## Films that contain arsenic: band gap and surface energy

The table lists the band gap and surface energy of 13 films that contain arsenic, which we calculate with PBE in Quantum ESPRESSO.

| crystal | crystal structure | film | band gap (eV) | surface energy (J/m²) |
|---|---|---|---|---|
| Cs2ZrAsP(100) | Immm | 10.4 Å | 0.0 | 0.20 |
| NbAs2(010) | C2/m | 6.8 Å | 0.0 | 1.50 |
| BaCo2As2(101) | I4/mmm | 11.4 Å | 0.0 | 0.84 |
| ZrAs2(001) | Pnma | 13.7 Å | 0.0 | 1.20 |
| TaSiAs(100) | P4/nmm | 8.8 Å | 0.0 | 1.87 |
| NbAsP(100) | C2/m | 8.0 Å | 0.0 | 1.41 |
| YMnAs2(100) | P4/nmm | 5.8 Å | 0.0 | 1.19 |
| Al4SbAs3(11-20) | R3m | 10.4 Å | 0.6 | 0.60 |
| In5As4P(11-20) | R3m | 6.5 Å | 0.6 | 0.50 |
| GaIn2As3(11-20) | P3m1 | 8.6 Å | 0.9 | 0.43 |
| GaInAs2(11-20) | P3m1 | 6.3 Å | 0.9 | 0.42 |
| AlIn2As3(11-20) | P3m1 | 8.5 Å | 1.1 | 0.47 |
| Ga3SbAs2(11-20) | P3m1 | 4.2 Å | 1.3 | 0.37 |

TaSiAs(100) has the highest surface energy in the table (1.87 J/m²), and Cs2ZrAsP(100) has the lowest surface energy (0.20 J/m²). The surface energy and the band gap run in opposite directions, with a higher surface energy generally going with a smaller band gap. The tendency does not hold for Al4SbAs3(11-20) and Cs2ZrAsP(100). With a surface energy of 0.60 J/m², Al4SbAs3(11-20) exceeds Cs2ZrAsP(100) (0.20 J/m²) in this respect, but its band gap of 0.6 eV is larger than that of Cs2ZrAsP(100), which is 0.0 eV. Separating the 3 crystals that contain gallium from the rest gives mean values of surface energy of 0.41 J/m² and 0.98 J/m², respectively.